**Notes on band gap, mean nearest-neighbour distance and density in crystals that contain oxygen**

Calculated band gap, mean nearest-neighbour distance and density for 11 crystals that contain oxygen (MS1, VASP). The column of mean atomic mass was worked out from the formulae, not calculated.

```
crystal	band gap (eV)	mean atomic mass (u)	mean nearest-neighbour distance (Å)	density (g/cm³)
Ca3SiO (Pm-3m)	0.42	32.86	2.5678	2.6
Sc2Ge2O7 (C2/m)	4.93	31.56	1.8085	4.1
ZrWMoO8 (Cm)	3.17	45.36	1.8029	4.4
SiO2 (Pa-3)	5.12	20.03	1.8211	4.5
BaTiO3 (Amm2)	2.29	46.64	2.1374	6.0
La2O3 (P-3m1)	4.23	65.16	2.4336	6.6
RuO2 (rutile)	0.00	44.36	1.9388	7.0
Mg2TaO3 (P-3m1)	0.00	46.26	2.0967	7.9
ReO3 (P6_322)	0.00	58.55	1.9006	8.4
PbO2 (Pa-3)	0.00	79.73	2.2103	10.0
HgO (rock salt)	0.00	108.29	2.4467	12.3
```

There is a general tendency here for a larger band gap to go with a lower density. The trend fails for SiO2 and Ca3SiO. Although the band gap of SiO2 is larger (5.12 eV, against 0.42 eV), its density is higher, at 4.5 g/cm³ against 2.6 g/cm³.